Calculated minimum direct gap, electron affinity and ionisation energy of films with (11-20) faces that contain arsenic

Below are PBE0@PBE values of minimum direct gap, electron affinity and ionisation energy for 7 films with (11-20) faces that contain arsenic, all calculated with GPAW 26.7.0. Lattice parameters and atomic positions were fixed at the values from an r2SCAN relaxation.

\begin{tabular}{lrrrrr}
\hline
crystal & crystal structure & film & minimum direct gap (eV) & electron affinity (eV) & ionisation energy (eV) \\
\hline
BaAgAs(11-20) & P6\_3/mmc & 9.0 Å & 1.568 & 2.503 & 4.072 \\
Al2SbAs(11-20) & R3m & 10.5 Å & 2.296 & 3.904 & 5.669 \\
Al4SbAs2P(11-20) & P3m1 & 8.2 Å & 2.629 & 3.229 & 5.858 \\
GaAs(11-20) & wurtzite & 6.1 Å & 2.735 & 3.892 & 6.081 \\
Ga3AlAs4(11-20) & P3m1 & 8.0 Å & 2.999 & 3.224 & 5.987 \\
In2AsP(11-20) & P3m1 & 4.2 Å & 3.251 & 2.946 & 6.197 \\
Al2GaAs3(11-20) & P3m1 & 4.0 Å & 3.368 & 3.046 & 6.299 \\
\hline
\end{tabular}

Values of minimum direct gap range from 1.568 eV for BaAgAs(11-20) to 3.368 eV for Al2GaAs3(11-20). Crystals with a higher ionisation energy tend to have a larger minimum direct gap as well. The trend does not hold for GaAs(11-20) and Ga3AlAs4(11-20), among others: GaAs(11-20) has the higher ionisation energy of the two (6.081 eV against 5.987 eV) but a smaller minimum direct gap (2.735 eV against 2.999 eV). Grouping the crystals by whether they contain gallium gives a mean minimum direct gap of 3.034 eV for the 3 that do and 2.436 eV for the others.